## Calculated values: Grüneisen parameter and shear modulus of crystals that contain sulfur

All values below are calculated results, not measurements: Grüneisen parameter and shear modulus of 17 crystals that contain sulfur, obtained with PBEsol using VASP.

| crystal | structure | Grüneisen parameter at 300 K | shear modulus (GPa) |
|---|---|---|---|
| Hf4SiGe3S4 | I-42m | 1.6 | 94.0 |
| CoSbS | P2_13 | 1.5 | 92.9 |
| Ni3S2 | R32 | 1.6 | 62.0 |
| Y4PS3 | Pm-3m | 1.7 | 59.4 |
| Be4TeS3 | P-43m | 0.9 | 56.9 |
| LaYS2 | P4/mmm | 1.8 | 44.3 |
| Zn2SO | P-4m2 | 0.8 | 34.9 |
| PbSnS2 | R-3m | 2.3 | 33.6 |
| LuTlS2 | R-3m | 1.7 | 31.4 |
| CdSO4 | Cmcm | 0.5 | 27.7 |
| Zn3HgS4 | P-43m | 0.8 | 27.5 |
| LaPbS2 | P4/mmm | 1.9 | 24.7 |
| RbCu4S3 | P4/mmm | 2.0 | 23.2 |
| Y2Tl2Te3S | Cm | 1.5 | 21.9 |
| AgBiS2 | R-3m | 2.3 | 20.8 |
| ZnCd3S4 | P-4m2 | 0.6 | 20.2 |
| WTeS | F-43m | 1.0 | 13.9 |

The highest shear modulus in the table belongs to Hf4SiGe3S4 (94.0 GPa), the lowest to WTeS (13.9 GPa). Shear modulus and Grüneisen parameter show no clear relation in this table.